The 6 films with (0001) faces in the table below are compared by their work function, mean nearest-neighbour distance, density of states near the Fermi level and surface energy, which were computed with CP2K 2026.2 at the PBE level.

```
crystal         crystal structure    film  work function (eV)  mean nearest-neighbour distance (Å)  DOS within 0.2 eV of the Fermi level (states/eV per atom)  surface energy (J/m²)
AlCo2Si2(0001)              P-3m1  18.5 Å                 5.0                               2.3089                                                       0.29                    1.6
CrW4(0001)                   R-3m   9.0 Å                 4.1                               2.5589                                                       0.94                    3.8
Ru(0001)                      hcp   6.4 Å                 5.0                               2.6066                                                       0.95                    2.6
Sc3Cd(0001)              P6_3/mmc  15.6 Å                 3.6                               3.1341                                                       1.68                    1.2
Ti3In(0001)              P6_3/mmc   9.5 Å                 4.3                               2.8125                                                       1.71                    1.7
Lu(0001)                      hcp  16.1 Å                 3.2                               3.4117                                                       2.15                    1.2
```

The work function and the mean nearest-neighbour distance appear to be inversely linked, since a larger work function generally comes with a smaller mean nearest-neighbour distance in this set. Not all crystals fit this pattern, as the case of Ru(0001) and CrW4(0001) shows: the work function of Ru(0001) is larger (5.0 eV against 4.1 eV), while its mean nearest-neighbour distance is larger (2.6066 Å against 2.5589 Å).